Minimum direct gaps computed for crystals that contain gallium

For this table I ran VASP 6.6.1 with TPSS on 7 crystals that contain gallium and took their minimum direct gaps from the output. Before these calculations I had relaxed the crystal structures with PBE+D3(BJ). The column with the mean atomic mass is taken from the formula, not from the calculations.

```
crystal,structure,mean atomic mass (u),minimum direct gap (eV)
GaTlSeS,P3m1,96.3,0.30
GaInSe2,R3m,85.6,0.48
GaB3PN3,P3m1,21.9,0.85
Ga4Se3S,P3m1,68.5,1.06
Ga3InSe2S2,P3m1,68.3,1.09
ScGaS3,P3m1,42.2,1.46
GaB3PN3,Pmm2,21.9,1.59
```

Of all the crystals here, GaB3PN3 (Pmm2) has the largest minimum direct gap, 1.59 eV, and GaTlSeS the smallest minimum direct gap, 0.30 eV. As far as I can see, minimum direct gap tends to drop as mean atomic mass rises in this set. I'd point out Ga3InSe2S2 and GaB3PN3 (P3m1) as a counterexample. Ga3InSe2S2 has a mean atomic mass of 68.3 u and GaB3PN3 (P3m1) one of 21.9 u, while their minimum direct gaps are 1.09 eV and 0.85 eV, so the minimum direct gap of Ga3InSe2S2 is larger. The 4 crystals that contain selenium have a mean minimum direct gap of 0.73 eV. For the others it is 1.30 eV.